This table gives calculated values of the electron affinity and minimum direct gap for 8 films that contain chlorine. The calculations were carried out with PBE+D3(BJ) in SIESTA 5.4.2.

```
crystal         crystal structure                    film  electron affinity (eV)  minimum direct gap (eV)
Rb2KCl3(110)                    –  8 Å, Rb at the surface                     0.3                      4.7
LiCl(001)               rock salt                  12.7 Å                     0.5                      6.5
K3BrCl2(001)                 Immm                  20.7 Å                     0.7                      4.5
KCl(110)                        –   8 Å, K at the surface                     0.7                      4.5
KNa2Cl3(110)                    –  8 Å, Na at the surface                     2.3                      3.5
RbLaCl4(11-20)               R-3m                   7.6 Å                     2.8                      3.8
CsGeBr2Cl(010)                 Cm                  16.0 Å                     3.7                      1.9
Ag2BrCl(11-20)               R-3m                   5.9 Å                     4.5                      1.0
```

Crystals with a larger minimum direct gap tend to have a smaller electron affinity, although the relation is not strict. The comparison of LiCl(001) with Rb2KCl3(110) runs against this pattern. Although LiCl(001) has a larger minimum direct gap (6.5 eV versus 4.7 eV), its electron affinity of 0.5 eV is larger than that of Rb2KCl3(110) (0.3 eV). Of the crystals listed, 3 contain bromine. Their mean minimum direct gap is 2.5 eV, while the mean for all others is 4.6 eV.